19 films with (100) faces are listed below with their mean nearest-neighbour distance, density of states near the Fermi level and surface energy. All values were calculated with PBE in the unnamed code.

| crystal | crystal structure | film | mean nearest-neighbour distance (Å) | DOS within 0.2 eV of the Fermi level (states/eV per atom) | surface energy (J/m²) |
|---|---|---|---|---|---|
| FeCoB2(100) | Pmn2_1 | 9.0 Å | 1.93 | 0.605 | 3.00 |
| TaNbN(100) | P4/nmm | 4.7 Å | 2.08 | 0.795 | 2.41 |
| ZrHfN(100) | Pmn2_1 | 4.9 Å | 2.12 | 0.919 | 2.19 |
| ZrHf3N4(100) | Imm2 | 6.3 Å | 2.14 | 0.600 | 2.40 |
| Ba2PdO3(100) | Immm | 5.8 Å | 2.19 | 0.522 | 1.14 |
| ZnCu2PbS4(100) | I-4 | 13.9 Å | 2.31 | 0.684 | 0.63 |
| Co2Cu(100) | I4/mmm | 5.1 Å | 2.34 | 0.889 | 2.03 |
| Ru2SbP(100) | Pmn2_1 | 6.3 Å | 2.36 | 0.592 | 1.17 |
| Ni3IrSi2Ge2(100) | I4mm | 6.9 Å | 2.39 | 0.508 | 0.96 |
| CoPd(100) | C2/m | 8.7 Å | 2.50 | 1.280 | 1.54 |
| Al2Cu(100) | I4/mcm | 15.2 Å | 2.51 | 0.380 | 1.33 |
| La2NiS4(100) | I4/mmm | 9.4 Å | 2.54 | 0.473 | 0.40 |
| VWMoSi6(100) | Fmm2 | 6.8 Å | 2.54 | 0.901 | 2.16 |
| W2MoSi6(100) | Fmmm | 4.6 Å | 2.55 | 0.566 | 2.20 |
| WMoSi4(100) | Cmmm | 11.4 Å | 2.56 | 0.455 | 2.24 |
| WMoSi2Ge2(100) | Cmmm | 9.3 Å | 2.56 | 0.555 | 1.86 |
| ZrHfSi2(100) | P2_1/m | 10.6 Å | 2.62 | 0.531 | 1.81 |
| TiAl2(100) | Cmmm | 3.9 Å | 2.78 | 0.808 | 1.73 |
| GePb2(100) | I-4m2 | 4.7 Å | 2.97 | 0.681 | 0.18 |

Of all entries, CoPd(100) shows the highest density of states near the Fermi level (1.280 states/eV per atom) and Al2Cu(100) the lowest density of states near the Fermi level (0.380 states/eV per atom). No trend links the mean nearest-neighbour distance to the density of states near the Fermi level among the listed crystals.